I used Quantum ESPRESSO 7.5 with PBEsol to calculate the formation energies of the 11 crystals of three elements in this table. The mean atomic mass needs no calculation beyond the formula itself.

```
crystal  structure  formation energy (eV/atom)  mean atomic mass (u)
VAl3O6          R3                      −2.845                  22.8
Nb2NO         R-3m                      −1.406                  54.0
Hf2V3N5       R-3m                      −1.429                  58.0
TiHgO3        R-3c                      −1.956                  59.3
HfCdO3          Cm                      −2.507                  67.8
BaSnS3        P3m1                      −0.848                  70.4
TlCuO2    P6_3/mmc                      −0.585                  75.0
W2Si3Ge       Amm2                      −0.322                  87.4
Sn3Se2S      P-3m1                      −0.451                  91.0
InPtSn      P4/mmm                      −0.496                 142.9
HfZnAu2    Heusler                      −0.470                 159.5
```

On the whole, the mean atomic mass is higher where the formation energy is higher. An exception is Nb2NO: its formation energy is higher than that of HfCdO3 (−1.406 eV/atom against −2.507 eV/atom), yet its mean atomic mass is lower (54.0 u against 67.8 u).